Point defects in crystals that contain sulfur and their calculated defect formation energy and maximum gap near the Fermi level

Calculated values of the defect formation energy and maximum gap near the Fermi level for 19 point defects in crystals that contain sulfur are summarized below. The calculations used PBE as implemented in the unnamed code.

| crystal | crystal structure | defect | defect formation energy (eV) | max. gap near the Fermi level (eV) |
|---|---|---|---|---|
| Cu3TeS3Cl | Cm | Te vacancy, +0.5% biaxial strain in the (11-20) plane, cell of 31 atoms | 1.59 | 0.44 |
| Cr2CdS4 | spinel | S vacancy, cell of 27 atoms | 2.68 | 0.62 |
| KCrP2S7 | C2 | P-on-S antisite (site 3 of 4), cell of 33 atoms | 1.48 | 0.69 |
| CdS | I-4m2 | O interstitial, +2% biaxial strain in the (001) plane, cell of 33 atoms | 0.13 | 0.71 |
| Ga4In2SeS5 | – | S vacancy (site 1 of 5), sheet, cell of 35 atoms | 2.99 | 0.72 |
| Mg6ZnS7 | R-3m | S vacancy (site 3 of 4), cell of 41 atoms | 4.14 | 0.76 |
| Pb7SeS6 | C2/m | Pb vacancy (site 4 of 4), cell of 27 atoms | 2.32 | 0.77 |
| NbReMoS6 | – | S vacancy (next to 2 Mo and 1 Nb), sheet, cell of 26 atoms | 2.66 | 0.85 |
| Rb2MnS2 | Ibam | H interstitial, cell of 31 atoms | 0.77 | 0.86 |
| MnZnS2 | Cm | Zn vacancy, cell of 31 atoms | 2.73 | 0.97 |
| ZnCdSeS | P3m1 | S vacancy, cell of 35 atoms | 2.74 | 1.13 |
| SnPS3 | Pc | S-on-P antisite (site 2 of 2), cell of 40 atoms | 2.74 | 1.22 |
| Pt4Se7S | – | Pt-on-Se antisite (site 1 of 5), sheet, cell of 24 atoms | 1.98 | 1.24 |
| RbK5S6 | Amm2 | O interstitial, cell of 37 atoms | -1.41 | 1.35 |
| Zn7CdS8 | P3m1 | S vacancy (site 8 of 8), cell of 47 atoms | 3.16 | 1.36 |
| NaLuSeS | I4_1md | S vacancy, cell of 31 atoms | 4.45 | 1.46 |
| LiAuS | Fddd | S-on-Au antisite, cell of 24 atoms | 1.28 | 1.58 |
| WMoS4 | – | Mo-on-W antisite, sheet, cell of 36 atoms | -0.17 | 1.68 |
| Al2S3 | P6_1 | O interstitial, cell of 31 atoms | -1.42 | 2.93 |

Among these crystals, the S vacancy in NaLuSeS has the highest defect formation energy, 4.45 eV, and the O interstitial in Al2S3 the lowest, -1.42 eV. The data give no clear sign that the defect formation energy depends on the maximum gap near the Fermi level. Although the maximum gap near the Fermi level of the O interstitial in CdS (0.71 eV) is close to that of the S vacancy in Ga4In2SeS5 (0.72 eV), their defect formation energies differ clearly, at 0.13 eV and 2.99 eV. A mean defect formation energy of 3.19 eV is found for the 4 crystals that contain zinc, compared with 1.47 eV for the rest. The energies of the defects, which are neutral, are calculated for exchange of atoms with the pure elements.